# Films with (001) faces that contain silver: surface energy and mean nearest-neighbour distance

The following surface energy and mean nearest-neighbour distance values were obtained from MACE calculations with MACE-MPA-0. The set comprised 15 films with (001) faces that contain silver.

| crystal | crystal structure | film | surface energy (J/m²) | mean nearest-neighbour distance (Å) |
|---|---|---|---|---|
| AgCl(001) | rock salt | 11.1 Å | 0.143 | 2.7853 |
| BaAg2SnS4(001) | I222 | 12.5 Å | 0.242 | 2.5489 |
| Ag2SO4(001) | Fddd | 6.1 Å | 0.253 | 1.7170 |
| LuAgSe2(001) | P2_12_12_1 | 13.4 Å | 0.441 | 2.6556 |
| Ag3Sn(001) | Pmmn | 10.5 Å | 0.547 | 2.9486 |
| FeAgAs(001) | P4/nmm | 18.3 Å | 0.552 | 2.4669 |
| CaAg(001) | Cmcm | 18.3 Å | 0.589 | 3.0388 |
| AgO(001) | I4_1/a | 4.6 Å | 0.617 | 2.0625 |
| Sr2AgO4(001) | I4/mmm | 12.5 Å | 0.618 | 2.2006 |
| Cu2AgSn(001) | Cmcm | 4.4 Å | 0.664 | 2.6706 |
| Al3Ag(001) | C2/m | 14.9 Å | 0.751 | 2.7895 |
| Mg2Ag5(001) | C2/m | 13.2 Å | 0.923 | 2.8720 |
| ZrAgGe(001) | I4/mmm | 14.3 Å | 1.420 | 2.7628 |
| ZrAg(001) | P4/nmm | 6.5 Å | 2.233 | 2.9019 |
| Co2Cu2Ag(001) | C2/m | 4.3 Å | 2.495 | 2.4661 |

Across these crystals, the surface energy gave no useful indication of the mean nearest-neighbour distance. Co2Cu2Ag(001) came out with the highest surface energy, 2.495 J/m². At the other end, AgCl(001) gave 0.143 J/m².